Formation energy, mean nearest-neighbour distance and density across crystals of four elements

This page collects the calculated formation energy, mean nearest-neighbour distance and density of 9 crystals of four elements, obtained with PET-OMat-S in UPET 0.3.1. Some of these crystals exist only on paper, and calculations like these cannot tell whether all of them can be made.

<table>
<tr><th>crystal</th><th>structure</th><th>formation energy (eV/atom)</th><th>mean nearest-neighbour distance (Å)</th><th>density (g/cm³)</th></tr>
<tr><td>ZrTa2NbSi4</td><td>Pmmm</td><td>-0.31</td><td>2.623</td><td>8.3</td></tr>
<tr><td>Ga3InSb3As</td><td>P3m1</td><td>-0.13</td><td>2.653</td><td>5.3</td></tr>
<tr><td>HfTa4NbC4</td><td>C2/m</td><td>-0.71</td><td>2.198</td><td>13.1</td></tr>
<tr><td>Sc3Ga2InN6</td><td>Cm</td><td>-0.91</td><td>2.197</td><td>5.8</td></tr>
<tr><td>LaScAlN3</td><td>I4mm</td><td>-1.21</td><td>2.034</td><td>5.2</td></tr>
<tr><td>Co2NiRuSi8</td><td>P4/mmm</td><td>-0.39</td><td>2.347</td><td>5.1</td></tr>
<tr><td>YScGaN3</td><td>Cmmm</td><td>-1.13</td><td>2.174</td><td>5.5</td></tr>
<tr><td>CoNi7SiGe7</td><td>Cm</td><td>-0.31</td><td>2.344</td><td>7.8</td></tr>
<tr><td>Na2Ta2P3Cl3</td><td>Amm2</td><td>-0.60</td><td>2.597</td><td>4.9</td></tr>
</table>

In most cases, a crystal with a larger mean nearest-neighbour distance also has a higher formation energy. Compare Na2Ta2P3Cl3 and CoNi7SiGe7: the mean nearest-neighbour distance of Na2Ta2P3Cl3 is larger (2.597 Å against 2.344 Å), but its formation energy is lower (-0.60 eV/atom against -0.31 eV/atom). Ga3InSb3As tops the table in mean nearest-neighbour distance with 2.653 Å, while LaScAlN3 is at the bottom with 2.034 Å.